## Survey of band gaps across crystals that contain hafnium

The table below lists the band gaps of 18 crystals that contain hafnium, calculated with PBEsol in PySCF 2.15.1. The crystal structures used in these calculations had previously been relaxed with PBE. Unlike the other columns, the mean atomic mass is not a result of the calculations but is obtained from the formula of each crystal.

| crystal | structure | mean atomic mass (u) | band gap (eV) |
|---|---|---|---|
| HfSe2 | P2_1/c | 112.1 | 0.484 |
| HfSi | NiAs type | 103.3 | 0.000 |
| HfSi | P6_3/mmc | 103.3 | 0.000 |
| HfSi | Cmmm | 103.3 | 0.000 |
| HfWN2 | P-6m2 | 97.6 | 0.000 |
| HfC | zinc blende | 95.3 | 0.237 |
| HfC | P6_3mc | 95.3 | 0.758 |
| HfC | P6_3/mmc | 95.3 | 0.000 |
| HfS2 | I-42d | 80.9 | 2.267 |
| HfTiPb2O6 | P4/mmm | 73.7 | 2.195 |
| HfTiPb2O6 | P4mm | 73.7 | 2.382 |
| SrHfO3 | cubic perovskite | 62.8 | 3.620 |
| SrCaHf2O6 | I-42m | 58.1 | 4.179 |
| ZrHfO4 | P-4m2 | 55.6 | 4.181 |
| Ca2ZrHfS6 | R3 | 54.2 | 1.559 |
| Sr2HfTiO6 | P4/mmm | 49.8 | 1.720 |
| ZrHfSi2O8 | Cmm2 | 37.8 | 2.760 |
| HfTiSi2O8 | I-4m2 | 34.2 | 2.431 |

Averaged over the 8 crystals that contain oxygen, the band gap is 2.933 eV. The remaining crystals average 0.530 eV. For most pairs of crystals in the table, the one with the larger band gap has the lower mean atomic mass. HfSe2 and HfWN2 go against this tendency. HfSe2 has the larger band gap of the two (0.484 eV against 0.000 eV). Yet its mean atomic mass is higher: 112.1 u against 97.6 u.

With PBEsol, calculated band gaps tend to fall below the measured values.